# Crystals of three elements, with minimum direct gap and formation energy

This table holds calculated minimum direct gap and formation energy for 16 crystals of three elements. The method is optB86b-vdW, and the program is VASP. The column with the mean atomic mass needs no calculation. The formula fixes it.

```
crystal,minimum direct gap (eV),formation energy (eV/atom),mean atomic mass (u)
Li2CN2 (I4/mmm),3.6,-0.775,10.78
TiSiC2 (P3m1),0.9,-0.180,24.99
ZrSiO4 (R-3m),1.5,-2.650,30.55
SrMg2O3 (Immm),3.4,-2.918,30.70
Ca2ZnO3 (P-6m2),1.7,-2.512,32.26
ZrTiO4 (P-4m2),2.4,-3.380,33.85
ZrSiC2 (P6_3mc),0.9,-0.020,35.83
BaMg2O3 (Immm),3.4,-2.882,38.99
Mg5Se3S2 (I-4m2),2.8,-1.392,42.26
LaAlO3 (cubic perovskite),3.7,-3.614,42.78
TiSnCl6 (Fm-3m),1.5,-1.403,47.41
ZrSeS (P3m1),0.6,-1.540,67.42
Cd5Se3S2 (I-4m2),0.6,-0.608,86.31
AlAgTe2 (I-42d),1.1,-0.304,97.51
AlAuTe2 (I-42d),0.2,-0.230,119.79
GeBi2Te4 (R-3m),0.5,-0.202,143.00
```

The formation energy ranges from −3.614 eV/atom for LaAlO3 up to −0.020 eV/atom for ZrSiC2. Crystals with a higher formation energy mostly have a smaller minimum direct gap. Li2CN2 and ZrSiO4 go against this. Li2CN2 has the higher formation energy, −0.775 eV/atom to −2.650 eV/atom, while its minimum direct gap of 3.6 eV is larger than the 1.5 eV of ZrSiO4. Another pair that does not fit is AlAgTe2 and ZrSeS. With −0.304 eV/atom against −1.540 eV/atom, AlAgTe2 has the higher formation energy. Its minimum direct gap, however, is larger: 1.1 eV for AlAgTe2 against 0.6 eV for ZrSeS. Averaged over the 6 crystals that contain oxygen, the formation energy is −2.993 eV/atom. Over the remaining ones it is −0.665 eV/atom.